Using Quantum ESPRESSO with PBE, we calculated the maximum atomic spin moment and gap between filled and empty levels for 11 point defects in crystals that contain germanium. The table shows what came out. Before these calculations, the structures were relaxed with a different method, PBEsol.

| crystal | crystal structure | defect | max. spin moment of an atom (μB) | gap between filled and empty levels (eV) |
|---|---|---|---|---|
| CrGeTe3 | – | Te-on-Cr antisite, sheet, cell of 30 atoms | 2.84 | 0.00 |
| Ti2Pt2SiGe | R3m | Ti-on-Pt antisite (next to 1 Ge, 3 Si and 4 Ti), cell of 24 atoms | 1.00 | 0.00 |
| GeO2 | P3_221 | 16.7% N | 0.61 | 1.00 |
| Si3GeO8 | C2/m | N-doped, cell of 36 atoms | 0.54 | 0.82 |
| Si2GeO6 | C2 | 4.17% N | 0.54 | 1.22 |
| SiGeS4 | I-4 | As-doped, cell of 30 atoms | 0.30 | 0.62 |
| Si5GeN8 | I-4 | O-doped, cell of 28 atoms | 0.14 | 0.17 |
| SiGe3O8 | C2 | 12.5% Cl | 0.12 | 0.47 |
| GeTe2O6 | P2_1/c | 8.33% F | 0.11 | 0.62 |
| Si3Ge3N8 | C2 | In-doped, cell of 28 atoms | 0.10 | 0.00 |
| Ge3N4 | I-43d | F interstitial, cell of 29 atoms | 0.09 | 0.00 |

The gap between filled and empty levels does not follow the maximum atomic spin moment in any obvious direction for this set. Averaged over the 5 crystals that contain oxygen, the gap between filled and empty levels is 0.83 eV. For the rest it is 0.13 eV.